## Crystals of space group C2/m that contain molybdenum compared by density of states near the Fermi level and formation energy

This table covers 7 crystals of space group C2/m that contain molybdenum. Its columns hold the density of states near the Fermi level and formation energy, which we obtain from PBE calculations in VASP 6.6.1.

```
crystal     DOS within 0.2 eV of the Fermi level (states/eV per atom)  formation energy (eV/atom)
WMo4                                                              0.6                      −0.002
W2Mo3                                                             0.6                      −0.001
NbMoAs4                                                           0.6                      −0.176
W2Mo                                                              0.5                      −0.004
Ta3Mo4                                                            0.5                      −0.172
WMo3N4                                                            0.5                      −0.368
HfTa2Mo2C5                                                        0.3                      −0.455
```

The formation energy and the density of states near the Fermi level mostly go up together in this table. Compare W2Mo and NbMoAs4. The formation energy of W2Mo is higher, −0.004 eV/atom against −0.176 eV/atom, but its density of states near the Fermi level is lower: 0.5 states/eV per atom against 0.6 states/eV per atom. On average, the formation energy is −0.094 eV/atom for the 4 crystals that contain tungsten and −0.268 eV/atom for the others. The formation energy is highest for W2Mo3 and lowest for HfTa2Mo2C5: −0.001 eV/atom against −0.455 eV/atom.